**Calculated maximum atomic spin moment and density of states near the Fermi level for point defects in crystals that contain cobalt**

Each of the 10 point defects in crystals that contain cobalt in this table has its maximum atomic spin moment and density of states near the Fermi level given, calculated with LAK in VASP 6.6.1. Structure relaxation was done separately, with PBEsol.

\begin{tabular}{lrrrr}
\hline
crystal & crystal structure & defect & max. spin moment of an atom (μB) & DOS within 0.4 eV of the Fermi level (states/eV per atom) \\
\hline
TaNbAlCo & F-43m & W-doped, cell of 32 atoms & 1.581 & 0.6 \\
Co5Ru2Si2Ge2 & P3m1 & 20\% Al & 1.975 & 0.5 \\
Nb3Co3Si2Ge & P-6 & 16.7\% Ga & 1.429 & 0.6 \\
Co3NiSi4 & P4/mmm & 16.7\% Fe & 1.523 & 0.3 \\
FeCoNiPt & Pmmm & 25\% Al & 3.207 & 0.4 \\
YCo2Ge2 & I4/mmm & Ni-doped, cell of 25 atoms & 1.517 & 0.5 \\
Fe3Co2Ni & P4/mmm & 16.7\% Pt & 3.271 & 0.5 \\
CoCu2 & fluorite & 12.5\% Ru & 2.002 & 0.4 \\
YCo5 & P6/mmm & 10\% Cu & 1.828 & 0.8 \\
Co3RuSi4 & R3 & 25\% Al & 0.828 & 0.2 \\
\hline
\end{tabular}

In this table the maximum atomic spin moment and the density of states near the Fermi level show no clear relation. The density of states near the Fermi level ranges from 0.2 states/eV per atom for Co3RuSi4 with 25% Al up to 0.8 states/eV per atom for YCo5 with 10% Cu.